# Crystals that contain lanthanum and their calculated net spin moment per atom and formation energy

This brief covers 9 crystals that contain lanthanum. Their net spin moment per atom and formation energy, as listed in the table, were calculated with PBE in VASP.

| crystal | structure | net moment per atom (μB) | formation energy (eV/atom) |
|---|---|---|---|
| La2Mn7As4 | Pmn2_1 | 1.209 | −0.400 |
| Ca2LaIrO6 | R-3 | 0.200 | −2.298 |
| LaNiBC | P4_1 | 0.000 | −0.351 |
| LaIn2CoNi8 | P4/mbm | 0.285 | −0.189 |
| LaMn2C | P6_222 | 1.219 | 0.154 |
| La4MgNi | F-43m | 0.000 | −0.172 |
| LaIn2Ni | Cmcm | 0.000 | −0.418 |
| La2AlRuO6 | I4/m | 0.100 | −2.691 |
| LaIn7Co2 | I4/mmm | 0.100 | −0.147 |

No clear relation between formation energy and net spin moment per atom is evident in this table. Among the crystals listed, LaMn2C has the highest formation energy (0.154 eV/atom) and La2AlRuO6 the lowest (−2.691 eV/atom).